**Density and bulk modulus of crystals of three elements**

Using PBE in Quantum ESPRESSO, we calculated the density and bulk modulus of 7 crystals of three elements, and the results are listed below.

| crystal | density (g/cm³) | bulk modulus (GPa) |
|---|---|---|
| KMgH3 (cubic perovskite) | 1.7 | 35.2 |
| Ta3NbC4 (Pm-3m) | 12.7 | 320.0 |
| GePbO4 (Cmmm) | 7.8 | 153.7 |
| Sn3PbTe4 (Pm-3m) | 6.6 | 40.6 |
| TaNbN2 (P-6m2) | 11.5 | 326.0 |
| HfSiC2 (P3m1) | 7.2 | 166.0 |
| InB3P4 (P-43m) | 3.7 | 116.4 |

At the top end of the density range sits Ta3NbC4 with 12.7 g/cm³, and at the bottom end sits KMgH3 with 1.7 g/cm³. A higher bulk modulus mostly comes with a higher density in this table, though not in every case. Exceptions exist. For TaNbN2, the bulk modulus is 326.0 GPa and the density 11.5 g/cm³, for Ta3NbC4 they are 320.0 GPa and 12.7 g/cm³, so the bulk modulus of TaNbN2 is higher while its density is lower.